Band gaps of crystals of three elements

This table gives calculated values of the band gaps for 17 crystals of three elements. The calculations used LDA as implemented in ABINIT. All structures used here had previously been relaxed with PBEsol. The column for mean atomic mass is derived from the formula rather than from the calculations.

```
crystal                mean atomic mass (u)  band gap (eV)
HfAlPd2 (I4/mmm)                        105            0.0
ZrVN2 (P4/mmm)                           43            0.0
Mg2SeS (P3m1)                            40            2.6
Cd4Te3Se (P-4m2)                        114            0.4
YCuO2 (R-3m)                             46            2.6
In4Sb3P (P-4m2)                         107            0.0
NaBF4 (Cmcm)                             18            7.7
Mg3Se2S (P3m1)                           44            2.4
ScAlAs2 (P3m1)                           55            1.4
FeCoPt2 (Pmmm)                          126            0.0
InAgSn (half-Heusler)                   114            0.0
Sc3InN4 (Pmmn)                           38            1.3
TiPtGe (half-Heusler)                   105            0.9
BPO4 (P3_121)                            18            7.1
MgZnO2 (P-4m2)                           30            2.0
Co2NiSi (Heusler)                        51            0.0
HfSnO4 (R-3m)                            60            2.3
```

Taking the 4 crystals that contain oxygen as a group, their mean band gap is 3.5 eV. The remaining crystals average 1.3 eV. As a rule, a higher mean atomic mass goes with a smaller band gap, though the pattern is not strict.

HfSnO4 and ZrVN2 go against this tendency. The mean atomic mass of HfSnO4 is higher (60 u against 43 u), while its band gap is larger: 2.3 eV against 0.0 eV. Likewise, the band gap of YCuO2 is larger than that of Sc3InN4 (2.6 eV and 1.3 eV), even though YCuO2 has a higher mean atomic mass (46 u and 38 u).